Computed change in volume per atom and distance to the site's neighbours across point defects in crystals that contain silicon

The table below lists the change in volume per atom and distance to the site's neighbours of 9 point defects in crystals that contain silicon, all calculated with r2SCAN+SOC in the unnamed plane-wave code.

| crystal | crystal structure | defect | change in volume (%) | mean distance to neighbours (Å) |
|---|---|---|---|---|
| Ba2SiTe4 | P2_1/m | Sr-doped, cell of 28 atoms | −0.889 | 3.502 |
| ThSi2 | I4_1/amd | 10% La | 0.569 | 3.185 |
| Ta2Si | I4/mcm | 25% Sn | 5.307 | 2.742 |
| WSi2 | P6_222 | 16.7% S | 2.655 | 2.660 |
| YSi2 | I4_1/amd | Sb-doped, cell of 54 atoms | 1.892 | 2.657 |
| NiSi2 | fluorite | Mg-doped, cell of 48 atoms | 0.763 | 2.458 |
| SiO2 | P3_221 | Ge-doped, cell of 27 atoms | 6.740 | 2.385 |
| SiC | R3m | Bi-doped, cell of 40 atoms | 3.440 | 2.159 |
| BeAg2SiS4 | I-4 | B-doped, cell of 40 atoms | −2.163 | 1.945 |

Ge-doped SiO2 has the largest change in volume per atom in the table, 6.740 %, and B-doped BeAg2SiS4 the smallest change in volume per atom, −2.163 %. No clear relation between change in volume per atom and distance to the site's neighbours appears in this table.